For 10 crystals that contain germanium, the table reports the Debye temperature, density, Young's modulus and longitudinal speed of sound as calculated with rigid-ion Morse in LAMMPS.

| crystal | structure | elastic Debye temperature (K) | density (g/cm³) | Young's modulus (GPa) | longitudinal speed of sound (km/s) |
|---|---|---|---|---|---|
| TiGe4SnO12 | C2 | 506.6 | 4.496 | 150.5 | 6.5 |
| MgGeO3 | Pnma | 777.4 | 5.124 | 317.0 | 8.7 |
| MgZnGeO4 | Cm | 355.9 | 4.484 | 72.8 | 5.6 |
| Sr2SiGeO6 | P4/mmm | 623.6 | 5.702 | 254.6 | 7.7 |
| Li8TiGeO8 | Amm2 | 588.2 | 2.813 | 107.7 | 7.6 |
| ZrGe2SnO8 | C222 | 557.1 | 5.574 | 216.0 | 7.5 |
| TiGeO4 | Cmmm | 821.2 | 5.145 | 368.2 | 9.3 |
| SiGeSn2O8 | I-4m2 | 537.3 | 5.751 | 199.5 | 7.3 |
| Li2Al2Si3GeO12 | P1 | 661.0 | 3.447 | 165.3 | 8.1 |
| Li2Al2SiGe3O12 | P1 | 545.3 | 3.954 | 133.7 | 6.8 |

Crystals with a higher density tend to have a higher Young's modulus as well, though not in every case. One exception involves SiGeSn2O8 and MgGeO3. The density of SiGeSn2O8 (5.751 g/cm³) exceeds that of MgGeO3 (5.124 g/cm³), while its Young's modulus (199.5 GPa) is lower than that of MgGeO3 (317.0 GPa). The tendency fails for MgZnGeO4 and Li2Al2Si3GeO12 too. Here MgZnGeO4 has the higher density, 4.484 g/cm³ against 3.447 g/cm³, but its Young's modulus (72.8 GPa) is lower than that of Li2Al2Si3GeO12 (165.3 GPa). SiGeSn2O8 shows the highest density in the table, at 5.751 g/cm³, while Li8TiGeO8 shows the lowest density, at 2.813 g/cm³.